**Crystals that contain aluminium compared by effective hole mass and band gap**

We calculated the effective hole mass and band gap for 11 crystals that contain aluminium with PBE+D3(BJ) in CP2K, and the results are listed below. A different method, PBE, was used earlier to relax the crystal structures.

<table>
<tr><th>crystal</th><th>hole mass (mₑ)</th><th>band gap (eV)</th></tr>
<tr><td>Al2GaInSb4 (P-4m2)</td><td>0.060</td><td>0.3</td></tr>
<tr><td>AlIn3B2P6 (Cm)</td><td>0.218</td><td>0.4</td></tr>
<tr><td>Al5Sb2P3 (R3m)</td><td>0.247</td><td>0.5</td></tr>
<tr><td>Ba3AlAs3 (Cmce)</td><td>0.745</td><td>0.7</td></tr>
<tr><td>Al4GaAs5 (R3m)</td><td>0.186</td><td>1.1</td></tr>
<tr><td>AlGa6InP8 (Pm)</td><td>0.218</td><td>1.3</td></tr>
<tr><td>Al8GaInP10 (Cm)</td><td>0.477</td><td>1.6</td></tr>
<tr><td>Al5InP6 (Cm)</td><td>0.407</td><td>1.9</td></tr>
<tr><td>Al5GaP6 (Cm)</td><td>0.403</td><td>1.9</td></tr>
<tr><td>Al3InO6 (R3)</td><td>2.447</td><td>3.5</td></tr>
<tr><td>LaLuAl2O6 (R32)</td><td>0.949</td><td>5.1</td></tr>
</table>

As a general tendency, the effective hole mass is larger where the band gap is larger. Here is one case that does not fit: the band gap is 1.9 eV for Al5GaP6 and 0.7 eV for Ba3AlAs3, while the effective hole mass is 0.403 mₑ for Al5GaP6 and 0.745 mₑ for Ba3AlAs3, so Al5GaP6 has the smaller effective hole mass of the two. The largest band gap belongs to LaLuAl2O6 (5.1 eV), and the smallest to Al2GaInSb4 (0.3 eV). Keep in mind that band gaps calculated with PBE+D3(BJ) are usually smaller than measured ones. One caution: these calculations can't show whether every crystal here can be made. Some are only known on paper.